# Calculated volume per atom and density: crystals of space group I4/mmm

In VASP, we ran PBE calculations on 14 crystals of space group I4/mmm. The table holds the resulting volume per atom and density. The column with the mean atomic mass was not calculated in the simulations but taken from the formula of each crystal. Keep in mind that PBE usually overestimates volumes a little, so the densities come out slightly low.

| crystal | volume per atom (Å³) | density (g/cm³) | mean atomic mass (u) |
|---|---|---|---|
| Mg2C | 18.2 | 1.8 | 20 |
| K2SiB2 | 17.1 | 2.5 | 26 |
| Sc4GeSe | 28.4 | 3.2 | 55 |
| Ge2SnP2 | 29.9 | 3.6 | 65 |
| HfSi4 | 20.6 | 4.7 | 58 |
| PbSe2I2 | 34.7 | 5.9 | 124 |
| Ge2SnTe3 | 29.2 | 6.1 | 108 |
| YNi2P2 | 14.2 | 6.3 | 54 |
| Cd3N2 | 18.1 | 6.7 | 73 |
| BaAg2As2 | 24.1 | 6.9 | 101 |
| Sn2Bi | 29.2 | 8.5 | 149 |
| HfC3 | 9.7 | 9.2 | 54 |
| Mo3Pb | 17.5 | 11.7 | 124 |
| Au | 17.9 | 18.2 | 197 |

With 18.2 g/cm³, the density of Au is the highest in this table. The density of Mg2C, 1.8 g/cm³, is the lowest. In most cases, the crystals whose mean atomic mass is higher are also those whose density is higher. PbSe2I2 and HfC3 go against this tendency. The mean atomic mass is 124 u for PbSe2I2 and 54 u for HfC3, so it is higher for PbSe2I2, but the density of PbSe2I2 is lower: 5.9 g/cm³ compared with 9.2 g/cm³. PbSe2I2 is less dense than HfC3 although its atoms are heavier. The reason is that they take up more room, 34.7 Å³ per atom against 9.7 Å³, and density is the mean atomic mass divided by the volume per atom.